The 6 crystals that contain silver in the table below were calculated with revPBE in SIESTA, and for each we give the density and effective electron mass.

```
crystal	density (g/cm³)	electron mass (mₑ)
ScAlAg2O4 (P-3m1)	5.6	0.45
CsAgF2 (R-3m)	5.4	0.49
CaAg2O2 (C2/c)	5.0	0.83
BaAg2SnS4 (I222)	4.5	0.35
InAgPCl (P3m1)	4.2	0.11
Cu3AgCl4 (P-43m)	4.0	0.29
```

As a rule, though not a strict one, the effective electron mass increases along with the density. The trend does not hold for ScAlAg2O4 and CaAg2O2. Although the density of ScAlAg2O4 is higher (5.6 g/cm³ versus 5.0 g/cm³), its effective electron mass (0.45 mₑ) is smaller than that of CaAg2O2 (0.83 mₑ). Of all the entries, CaAg2O2 reaches the largest effective electron mass (0.83 mₑ), while InAgPCl has the smallest effective electron mass (0.11 mₑ).